## Crystals that contain caesium, effective hole mass and effective electron mass

The numbers in this table are calculated, not measured: effective hole mass and effective electron mass for 11 crystals that contain caesium, from PBE runs in ABINIT. Mean atomic mass comes straight from the formula, not from the calculations.

| crystal | hole mass (mₑ) | electron mass (mₑ) | mean atomic mass (u) |
|---|---|---|---|
| CsPbI3 (cubic perovskite) | 0.159 | 0.18 | 144.16 |
| CsGeBr3 (cubic perovskite) | 0.077 | 0.14 | 89.05 |
| CsLuS2 (R-3m) | 0.530 | 0.46 | 93.00 |
| Cs3Sb (Fm-3m) | 0.771 | 0.15 | 130.12 |
| CsAlSO (Imma) | 0.894 | 0.34 | 51.99 |
| CsKSn2I6 (P4/mmm) | 0.052 | 0.11 | 117.08 |
| Cs2SnICl5 (I4mm) | 1.284 | 0.56 | 76.52 |
| CsAu (CsCl type) | 0.232 | 0.27 | 164.94 |
| CsRbSr2Cl6 (Amm2) | 1.811 | 0.43 | 60.63 |
| CsSnBr3 (cubic perovskite) | 0.068 | 0.14 | 98.27 |
| CsPt2Se3 (R-3m) | 1.118 | 0.41 | 126.66 |

The effective hole mass of CsRbSr2Cl6 is largest in the table at 1.811 mₑ, while that of CsKSn2I6 is smallest at 0.052 mₑ. In most cases the crystal with the larger effective hole mass also has the larger effective electron mass. Cs3Sb and CsAu don't fit this. The effective hole mass of Cs3Sb is larger (0.771 mₑ vs. 0.232 mₑ), but its effective electron mass of 0.15 mₑ is smaller than the 0.27 mₑ of CsAu.